Here are 10 crystals with the zinc-blende structure. Their mean nearest-neighbour distance and density were calculated with SevenNet-0+D3(BJ) in SevenNet. The mean atomic mass column is taken from the formula, not calculated.

```
crystal	mean atomic mass (u)	mean nearest-neighbour distance (Å)	density (g/cm³)
InP	73	2.5501	4.741
ZnSe	72	2.4535	5.271
BN	12	1.5594	3.529
GaP	50	2.3562	4.151
CdS	72	2.5413	4.747
BP	21	1.9464	3.056
MgSe	52	2.5631	3.308
MgS	28	2.4351	2.105
LiI	67	2.7145	3.609
CuCl	49	2.3115	4.323
```

The mean atomic mass and the mean nearest-neighbour distance tend to move together: higher mean atomic mass, larger mean nearest-neighbour distance. ZnSe breaks the pattern relative to MgSe, with a higher mean atomic mass (72 u vs 52 u) but a smaller mean nearest-neighbour distance (2.4535 Å vs 2.5631 Å). InP is likewise an exception. Compared with LiI, it has the higher mean atomic mass (73 u against 67 u), while its mean nearest-neighbour distance (2.5501 Å) is smaller than that of LiI (2.7145 Å). LiI has the largest mean nearest-neighbour distance (2.7145 Å), BN the smallest (1.5594 Å).